The change in volume per atom and distance to the site's neighbours of point defects in crystals that contain tin

Below are the change in volume per atom and distance to the site's neighbours of 12 point defects in crystals that contain tin. None of these numbers comes from experiment. They were all calculated in tblite 0.8.0 at the GFN1-xTB level.

```
crystal    crystal structure                                                                defect  change in volume (%)  mean distance to neighbours (Å)
Si2GeSn                  R3m                    14.3% Sb, −2.4% biaxial strain in the (0001) plane                -0.054                           2.7745
GeSn             zinc blende                                                              6.25% In                -0.679                           2.6733
SiGe5Sn2                P3m1                                                              12.5% In                -0.616                           2.6730
Si2Ge3Sn7               P3m1                                                              14.3% Ga                -3.070                           2.6358
Ge7Sn                   Amm2                                                              3.57% As                 0.137                           2.5745
Ge5Sn                   Imm2                       10% As, +1.6% biaxial strain in the (100) plane                -3.660                           2.5726
Si4GeSn3                 R3m                                                                25% Al                -0.845                           2.5504
Si6Ge5Sn                P3m1                                                              16.7% Ga                 2.953                           2.5420
Si5Sn3                   R3m  As-doped, +1.6% biaxial strain in the (0001) plane, cell of 32 atoms                -0.406                           2.5415
Ge4Sn                   Imm2                                                              6.25% As                -0.062                           2.5166
Si3Ge3Sn2               P3m1                    16.7% Al, −1.5% biaxial strain in the (0001) plane                 0.521                           2.5102
Si7Sn                  P-43m                                             P-doped, cell of 32 atoms                -0.904                           2.3932
```

In this set, Si2GeSn with 14.3% Sb has the largest distance to the site's neighbours: 2.7745 Å. P-doped Si7Sn lies at the other end, with 2.3932 Å. In this table, knowing the distance to the site's neighbours of a crystal tells you little about its change in volume per atom. The two are not clearly linked. The distance to the site's neighbours of Ge7Sn with 3.57% As is 2.5745 Å. That of Ge5Sn with 10% As is 2.5726 Å, almost the same. The change in volume per atom values are 0.137 % and -3.660 %. These differ clearly.